**Crystals that contain selenium, calculated minimum direct gap, maximum zone-centre phonon frequency without LO shift and minimum optical phonon frequency**

Below are minimum direct gap, maximum zone-centre phonon frequency without LO shift and minimum optical phonon frequency of 8 crystals that contain selenium. All values were calculated in VASP 6.6.1 with r2SCAN.

```
crystal	minimum direct gap (eV)	max. phonon at Γ, no LO shift (cm⁻¹)	min. optical phonon at Γ (cm⁻¹)
Pb2TeSe (P4mm)	0.67	106	-41
GaAgSe2 (I-42d)	0.81	241	25
BeCd3TeSe3 (P3m1)	1.30	498	28
MgScSe2I (I-4m2)	2.31	292	34
MgPb2Se2S (P-3m1)	1.02	260	46
MgCd2Se2S (P-3m1)	1.66	290	66
MgGa2Se4 (I-42m)	1.68	292	83
PtSe (P4_2/mmc)	0.28	286	92
```

Of all entries, MgScSe2I has the largest minimum direct gap and PtSe the smallest minimum direct gap, at 2.31 eV and 0.28 eV. In most cases a crystal with a larger minimum direct gap also has a higher maximum zone-centre phonon frequency without LO shift. GaAgSe2 is an exception: its minimum direct gap is larger than that of PtSe (0.81 eV against 0.28 eV), yet its maximum zone-centre phonon frequency without LO shift is lower (241 cm⁻¹ against 286 cm⁻¹). The 4 crystals that contain magnesium have a mean minimum direct gap of 1.67 eV, the others one of 0.77 eV.

A negative phonon frequency in the table marks an imaginary mode, which means that the structure is not stable as given.